### Band gaps for a set of crystals that contain magnesium

Using Quantum ESPRESSO with PW91, we calculated the band gaps of 9 crystals that contain magnesium. The results are tabulated here. Prior to these calculations, the geometries were relaxed using PBE. Mean atomic mass is derived from composition, not from the calculations.

```
crystal            band gap (eV)  mean atomic mass (u)
SrMgF4 (Cmc2_1)             6.76                    31
Mg4CdSe5 (I-4m2)            1.91                    60
MgSiN2 (I-42d)              3.51                    20
MgPb (P4/mmm)               0.00                   116
MgZn4Se2S3 (R3m)            1.40                    54
MgZnSi2N4 (Pc)              3.39                    25
Mg2AsI (R3m)                0.73                    63
Mg3SiSn2N6 (P31m)           0.00                    35
MgZnSeS (P3m1)              1.62                    50
```

Crystals with a higher mean atomic mass tend to have a smaller band gap. For Mg4CdSe5 and Mg3SiSn2N6, the trend is reversed: 60 u against 35 u in mean atomic mass, but 1.91 eV against 0.00 eV in band gap, so the band gap of Mg4CdSe5 is larger.